Calculated values of formation energy, maximum zone-centre phonon frequency without LO shift, mean nearest-neighbour distance and minimum optical phonon frequency for 6 crystals that contain niobium are given below. All runs used MACE-MPA-0 in MACE 0.3.16.

| crystal | formation energy (eV/atom) | max. phonon at Γ, no LO shift (cm⁻¹) | mean nearest-neighbour distance (Å) | min. optical phonon at Γ (cm⁻¹) |
|---|---|---|---|---|
| HfNbSi2O8 (P-4m2) | −2.5739 | 785.42 | 1.8709 | −167.26 |
| NbIr6Ge6 (P6/mmm) | −0.1112 | 280.15 | 2.5583 | −92.83 |
| BaCaNb2O6 (Imm2) | −2.8673 | 625.00 | 2.1620 | −55.24 |
| KNbSe3 (R3m) | −0.7969 | 216.88 | 2.6732 | 33.49 |
| ZrTaNb4N6 (P3m1) | −1.1284 | 551.99 | 2.2346 | 65.38 |
| NbWMoSi6 (Fmm2) | −0.4611 | 408.77 | 2.6140 | 137.77 |

The mean nearest-neighbour distance was largest for KNbSe3 (2.6732 Å) and smallest for HfNbSi2O8 (1.8709 Å). Crystals with a larger mean nearest-neighbour distance mostly had a lower maximum zone-centre phonon frequency without LO shift. NbWMoSi6 and NbIr6Ge6 were one exception. Although NbWMoSi6 had the larger mean nearest-neighbour distance (2.6140 Å, against 2.5583 Å for NbIr6Ge6), its maximum zone-centre phonon frequency without LO shift of 408.77 cm⁻¹ was higher than the 280.15 cm⁻¹ of NbIr6Ge6.

A negative frequency in the phonon table stood for an imaginary frequency, which meant that the structure was not stable in this form. Calculations like these do not tell whether a crystal can be made. Some of the crystals listed exist only on paper.